### Calculated longitudinal speed of sound, elastic constant C44 and elastic constant C12 of crystals of space group R3m

Calculations with PET-MAD-S 1.6 in UPET 0.3.1 yield the longitudinal speed of sound, elastic constant C44 and elastic constant C12 of the 6 crystals of space group R3m in the table.

| crystal | longitudinal speed of sound (km/s) | C44 (GPa) | C12 (GPa) |
|---|---|---|---|
| Ti4VC2N3 | 9.36 | 184 | 142.6 |
| Y2ScInN4 | 7.05 | 91 | 94.8 |
| Ga3InSb2P2 | 4.50 | 30 | 36.5 |
| Al4Ga4Sb7As | 4.34 | 25 | 33.1 |
| GaIn6As7 | 4.05 | 22 | 39.4 |
| AlIn3Sb2As2 | 3.97 | 22 | 33.5 |

In the table, the highest elastic constant C12 belongs to Ti4VC2N3 (142.6 GPa) and the lowest elastic constant C12 to Al4Ga4Sb7As (33.1 GPa). On the whole, the longitudinal speed of sound rises with the elastic constant C12, though not in every case. A counterexample is GaIn6As7, whose elastic constant C12 of 39.4 GPa is higher than the 36.5 GPa of Ga3InSb2P2, while its longitudinal speed of sound, 4.05 km/s, is lower than the 4.50 km/s found for Ga3InSb2P2.